# Crystals of space group P4/nmm: elastic constant C44 and longitudinal speed of sound

The table below gives elastic constant C44 and longitudinal speed of sound for 11 crystals of space group P4/nmm, calculated with PET-MAD-S 1.6 using UPET.

| crystal | C44 (GPa) | longitudinal speed of sound (km/s) |
|---|---|---|
| MoSiAs | 126.41 | 6.4 |
| NbWC | 114.07 | 6.1 |
| HfTiN2 | 102.80 | 6.5 |
| HfSiS | 93.27 | 5.7 |
| MgCuP | 62.46 | 6.0 |
| WO3 | 53.32 | 6.1 |
| MgAgP | 36.98 | 5.0 |
| SrAgHSe | 26.04 | 3.7 |
| SrAgSeCl | 18.65 | 3.6 |
| NaAgSe | 16.99 | 3.4 |
| RbZnBi | 10.17 | 2.4 |

Across the table, a higher longitudinal speed of sound tends to go with a higher elastic constant C44. WO3 and HfSiS are an example where the tendency fails: the longitudinal speed of sound of WO3 is higher (6.1 km/s against 5.7 km/s), and still its elastic constant C44, 53.32 GPa, is lower than the 93.27 GPa found for HfSiS. HfTiN2 has the highest longitudinal speed of sound in the table, at 6.5 km/s. The lowest longitudinal speed of sound belongs to RbZnBi, at 2.4 km/s. Averaging the longitudinal speed of sound over the 3 crystals that contain selenium gives 3.6 km/s. The same average over the other crystals gives 5.5 km/s. With longitudinal speeds of sound of 6.1 km/s and 6.0 km/s, NbWC and MgCuP are nearly alike in this respect. Their elastic constants C44, however, are 114.07 GPa and 62.46 GPa.